### Calculated elastic constant C11 and electronic permittivity for crystals that contain sulfur

Calculated elastic constant C11 and electronic permittivity of 13 crystals that contain sulfur. Method PBE, program VASP. Some of these crystals exist only on paper, and calculations of this kind cannot tell whether they can be made.

```
crystal	C11 (GPa)	electronic relative permittivity
Mg2ZnCdS4 (P3m1)	86.3	4.94
Mg2SeS (P3m1)	75.9	4.34
MgZnSeS (P3m1)	83.4	5.36
CsAlS2 (Fd-3m)	44.6	3.85
Mg4TeSeS2 (P3m1)	69.3	4.66
KLuS2 (R-3m)	96.5	4.87
MgZnSeS (R3m)	94.2	5.39
MgCdS2 (R3m)	85.3	4.96
Na2S (antifluorite)	53.7	3.49
Zn3SeS2 (P3m1)	113.3	6.39
SiS2 (I-42d)	49.9	5.07
Mg3Zn2CdS6 (P3m1)	93.9	4.94
Hf2SN2 (P6_3/mmc)	283.2	8.64
```

Electronic permittivity ranges from 3.49 for Na2S to 8.64 for Hf2SN2. Electronic permittivity and elastic constant C11 tend to rise together in this table. An exception is MgZnSeS (P3m1): its electronic permittivity is higher than that of KLuS2 (5.36 against 4.87), yet its elastic constant C11 is lower (83.4 GPa against 96.5 GPa). The same holds for SiS2 against Mg2SeS, where the electronic permittivity is higher for SiS2 (5.07 against 4.34) while the elastic constant C11 is lower (49.9 GPa against 75.9 GPa).